## Crystals of space group R3m: Young's modulus and elastic constant C33

We calculated the Young's modulus and elastic constant C33 of 9 crystals of space group R3m. The method was EAM, and the program was LAMMPS.

| crystal | Young's modulus (GPa) | C33 (GPa) |
|---|---|---|
| Ni4PdPt2 | 152.7 | 281 |
| Fe2Co2Pt | 122.9 | 266 |
| FeNi2Pd | 139.7 | 259 |
| Fe2Co2Ni | 128.7 | 276 |
| AlCu2Ag | 86.4 | 181 |
| CoNi3Cu4 | 179.1 | 270 |
| Fe2Co2Pd | 132.6 | 264 |
| CoNi2Pt2 | 159.6 | 293 |
| Al3CuAg | 90.5 | 145 |

The elastic constant C33 of CoNi2Pt2 is the highest in this set, at 293 GPa. At the other end, Al3CuAg has an elastic constant C33 of 145 GPa. Sorting by Young's modulus roughly sorts the crystals by elastic constant C33 as well. Where the Young's modulus is higher, the elastic constant C33 is usually higher. An example against the trend is FeNi2Pd. Its Young's modulus of 139.7 GPa exceeds the 122.9 GPa of Fe2Co2Pt. Its elastic constant C33 of 259 GPa is nonetheless lower than that of Fe2Co2Pt, which is 266 GPa. Of the crystals listed, 3 contain copper. These have a mean elastic constant C33 of 199 GPa, compared with 273 GPa for the remainder.